For 18 crystals of three elements we compute the band gaps with rSCAN, using Quantum ESPRESSO 7.5, and collect the results in the table below. We take the crystal structures from relaxations carried out beforehand with r2SCAN. The column of mean atomic masses follows from the formulas and owes nothing to the calculations.

```
crystal      structure  mean atomic mass (u)  band gap (eV)
Cs3PtF5         P4/mbm                  76.5          3.281
K3SiBr7         P4/mbm                  64.1          2.155
Ti3V2Si3      P6_3/mcm                  41.2          0.000
WMoO6             P2_1                  47.0          1.591
TiMoS3          P2_1/m                  48.0          0.000
Ag2PdH4         I4/mmm                  46.6          0.000
NaAgCl2           R-3m                  50.4          3.056
KNaCl2            Cmcm                  33.2          3.932
WMoO6             Cmm2                  47.0          1.354
ZnHgP     half-Heusler                  99.0          0.000
PdIrSi2         Pmn2_1                  88.7          0.000
NaLi3H4           Pmmm                   6.0          3.923
TiV4Si3         I4/mcm                  42.0          0.000
TiVSi4          P2_1/m                  35.2          0.000
Cs3P2Cl9         P-3m1                  55.7          2.402
RuMo2Si6         P-3m1                  51.3          0.000
Y2Br3N            Ibam                  71.9          3.339
TaVO5             P2/m                  44.6          1.341
```

Across the table, the band gap and the mean atomic mass vary without a recognizable pattern.